We calculated mean nearest-neighbour distance and longitudinal speed of sound for 10 crystals of space group R3m that contain sulfur. The method was PET-MAD-S 1.6. The program was UPET. The results are listed below. The column of mean atomic mass comes from the chemical formula alone.

\begin{tabular}{lrrr}
\hline
crystal & mean nearest-neighbour distance (Å) & mean atomic mass (u) & longitudinal speed of sound (km/s) \\
\hline
Cd6Hg2Te6SeS & 2.72 & 122 & 3.1 \\
TaRe3Te4S4 & 2.49 & 115 & 3.5 \\
Hf4Te3SeS4 & 2.64 & 109 & 3.3 \\
Rb2SI3Br3 & 2.89 & 91 & 2.3 \\
NaBiSeS & 2.90 & 86 & 3.6 \\
Zn3Cd2SeS4 & 2.41 & 63 & 4.5 \\
Zn5Cd2S7 & 2.36 & 55 & 4.9 \\
Cu3AgGe4P4S4 & 2.24 & 53 & 5.1 \\
Mg5Se2S3 & 2.48 & 38 & 5.5 \\
Mg5SeS4 & 2.46 & 33 & 5.9 \\
\hline
\end{tabular}

Where the mean atomic mass is higher, the longitudinal speed of sound is usually lower. TaRe3Te4S4 and Rb2SI3Br3 run against this tendency. The mean atomic mass of TaRe3Te4S4 is higher, at 115 u against 91 u. Yet its longitudinal speed of sound is higher, at 3.5 km/s against 2.3 km/s.